# Crystals of space group Pmm2: Fermi velocities

GPAW 26.7.0 calculations with PBEsol supplied the Fermi velocities of the 8 crystals of space group Pmm2 tabulated below. The column of mean atomic masses is taken from the formulas and not from the calculations.

```
crystal,mean atomic mass (u),mean Fermi velocity (×10⁵ m/s)
SiGe2Sn,73.0,10.38
WMoSiN,80.5,3.72
ZrTiSiGe,60.0,3.69
FeCoNiPt,92.1,2.79
CrFeCoNi,56.4,2.75
Fe3Co,56.6,2.71
TiFeCoNi,55.3,2.47
NbCrSiC,46.2,2.39
```

- In most cases, a crystal whose Fermi velocity is higher also has a higher mean atomic mass.
- Compared with FeCoNiPt, SiGe2Sn has a higher Fermi velocity, 10.38 ×10⁵ m/s against 2.79 ×10⁵ m/s. Even so, its mean atomic mass of 73.0 u is lower than that of FeCoNiPt, 92.1 u.
- In this set the Fermi velocity is highest for SiGe2Sn (10.38 ×10⁵ m/s) and lowest for NbCrSiC (2.39 ×10⁵ m/s).
- Split by whether they contain silicon, the crystals give mean Fermi velocities of 5.04 ×10⁵ m/s for the 4 that do and 2.68 ×10⁵ m/s for the others.
- Close in Fermi velocity at 3.72 ×10⁵ m/s and 3.69 ×10⁵ m/s, WMoSiN and ZrTiSiGe stand well apart in mean atomic mass, at 80.5 u and 60.0 u.